Point defects in crystals that contain gallium: maximum atomic spin moment and distance to the site's neighbours

The table lists the maximum atomic spin moment and distance to the site's neighbours of 7 point defects in crystals that contain gallium, calculated with r2SCAN in the unnamed plane-wave code.

```
crystal,crystal structure,defect,max. spin moment of an atom (μB),mean distance to neighbours (Å)
EuAl2GaAs,P3m1,"Fe-doped, cell of 30 atoms",6.808,2.65
GaN,wurtzite,5.56% Au,0.493,2.17
Al2Ga3InN6,Cm,25% Mn,3.235,1.99
GaP,wurtzite,"Se-doped, cell of 48 atoms",0.201,2.59
AlGaO3,R-3,"Hg-doped, cell of 40 atoms",0.188,2.23
ZnAlGaSe4,I-4,"Ge-doped, cell of 35 atoms",0.157,2.54
GaAgO2,Pna2_1,"P-doped, cell of 32 atoms",0.239,2.30
```

The maximum atomic spin moment ranges from 0.157 μB for Ge-doped ZnAlGaSe4 to 6.808 μB for Fe-doped EuAl2GaAs. No clear trend links the distance to the site's neighbours to the maximum atomic spin moment across these crystals. For the 4 entries that contain aluminium, the mean maximum atomic spin moment comes to 2.597 μB. The other entries average 0.311 μB.